**Table of band gaps for crystals that contain oxygen**

Below are 8 crystals that contain oxygen. Their band gaps were computed at the RPBE level with VASP. Before these calculations, all structures had been relaxed with PBE. The calculations do not produce the mean atomic mass. That value is fixed by the composition of each crystal. These results do not show which crystals can actually be made. Some of the crystals are known only from calculations.

| crystal | structure | band gap (eV) | mean atomic mass (u) |
|---|---|---|---|
| SiO2 | rutile | 4.9 | 20.03 |
| ZrHfSi2O8 | I-4m2 | 4.7 | 37.82 |
| VAgO3 | C2/c | 1.9 | 41.36 |
| ZrWO5 | I4mm | 1.5 | 50.72 |
| CuBiSeO | P4/nmm | 0.4 | 91.87 |
| Ba2TaRuO6 | Fm-3m | 0.0 | 65.27 |
| NaLaRu2O6 | I-42m | 0.0 | 46.00 |
| BiSbTe2O2 | Cmmm | 0.0 | 102.99 |

Next we compare the mean atomic mass with the band gap. Crystals with a higher mean atomic mass mostly have a smaller band gap. CuBiSeO and NaLaRu2O6 run against this tendency. Although CuBiSeO has the higher mean atomic mass (91.87 u, compared with 46.00 u for NaLaRu2O6), its band gap of 0.4 eV is larger than the 0.0 eV of NaLaRu2O6.